This table collects calculated defect formation energy and maximum shift of a host atom for 10 oxygen interstitials, obtained with SevenNet-0+D3(BJ) as implemented in SevenNet 0.13.0.

| crystal | crystal structure | defect | defect formation energy (eV) | max. shift of a host atom (Å) |
|---|---|---|---|---|
| ZrHfGe2O8 | I-4 | O interstitial, cell of 25 atoms | 2.13 | 0.60 |
| AlGa2InO6 | R3 | O interstitial, cell of 41 atoms | 2.04 | 0.63 |
| AlN | wurtzite | O interstitial, cell of 37 atoms | 1.42 | 0.51 |
| Sc2InN3 | I4/mmm | O interstitial, cell of 31 atoms | 0.77 | 0.33 |
| HfSi4GeN8 | I-4 | O interstitial, cell of 29 atoms | 0.56 | 0.45 |
| SiC | P3m1 | O interstitial, cell of 41 atoms | 0.50 | 0.49 |
| InTe | P6_3/mmc | O interstitial, cell of 33 atoms | -0.61 | 0.39 |
| Bi3SbTe5S | Cm | O interstitial, cell of 31 atoms | -0.78 | 0.51 |
| ZrHfS4 | P-3m1 | O interstitial, cell of 37 atoms | -1.12 | 1.10 |
| In2CS | R3m | O interstitial, cell of 29 atoms | -1.82 | 0.93 |

The maximum shift of a host atom and the defect formation energy show no clear relation in this table. Taking only the 3 crystals that contain sulfur, the mean defect formation energy comes to -1.24 eV. The remaining crystals give 0.97 eV.

Only neutral defects are considered. The energies take the pure elements as the source and sink of exchanged atoms.